# Crystals of space group P-4m2 compared by formation energy, volume per atom, density and density of states near the Fermi level

We report formation energy, volume per atom, density and density of states near the Fermi level of 13 crystals of space group P-4m2, all computed with PBEsol using VASP.

```
crystal	formation energy (eV/atom)	volume per atom (Å³)	density (g/cm³)	DOS within 0.2 eV of the Fermi level (states/eV per atom)
FeNi3PtRu3	0.06	12.2	12.428	1.10
Nb2Al3Co3	-0.21	13.5	6.833	1.10
Li3MgCd4	-0.25	18.5	5.557	0.27
SiPb3	0.42	35.1	7.682	0.27
HfSnSe4	-0.63	24.3	6.981	0.20
MnCo2Ni4Ru	0.06	11.0	9.631	1.26
V2CoNiSi2	-0.48	13.0	5.858	1.07
Sr3Zr3Sn2C2	-0.21	22.7	5.827	0.56
KNbCuN2	-0.36	16.8	4.432	0.52
Al2CuAg2Ir	-0.07	17.5	8.318	0.34
ZrSnSe4	-0.66	24.5	5.936	0.21
BSbP2	0.15	17.7	4.574	0.32
SiSn2Pb	0.22	32.0	6.131	0.13
```

- Volume per atom and density of states near the Fermi level tend to move in opposite directions across the table.
- One departure: SiPb3 exceeds HfSnSe4 in volume per atom (35.1 Å³ against 24.3 Å³), while its density of states near the Fermi level of 0.27 states/eV per atom is higher than the 0.20 states/eV per atom of HfSnSe4.
- A mean density of states near the Fermi level of 1.14 states/eV per atom holds for the 3 crystals that contain cobalt, compared with 0.39 states/eV per atom for the others.